## Shear modulus and longitudinal speed of sound of crystals of space group I4/mmm

This entry records shear modulus and longitudinal speed of sound for 8 crystals of space group I4/mmm. None of the values are measured: each comes from an r2SCAN calculation in VASP.

```
crystal  shear modulus (GPa)  longitudinal speed of sound (km/s)
CrSi2                 191.11                                 9.6
MoSi2                 195.82                                 8.7
VAl3                  111.39                                 8.6
WSi2                  207.28                                 7.2
Ca4As2O                45.69                                 6.0
ZrH2                   27.25                                 5.6
Ge                     40.45                                 4.9
Cu5Ag3                 44.47                                 4.5
```

- The shear modulus is highest for WSi2 (207.28 GPa) and lowest for ZrH2 (27.25 GPa).
- There is a general tendency in the table for a higher shear modulus to go with a higher longitudinal speed of sound, although it does not hold for every pair.
- It does not hold for WSi2 against CrSi2: shear modulus 207.28 GPa against 191.11 GPa, but longitudinal speed of sound 7.2 km/s against 9.6 km/s, so the longitudinal speed of sound of WSi2 is lower.
- CrSi2 191.11 GPa, MoSi2 195.82 GPa, WSi2 207.28 GPa: here one element moves down its group whilst the others stay fixed, and each step brings a rise in shear modulus.
- Taking only the 3 crystals that contain silicon gives a mean shear modulus of 198.07 GPa. The rest of the table gives 53.85 GPa.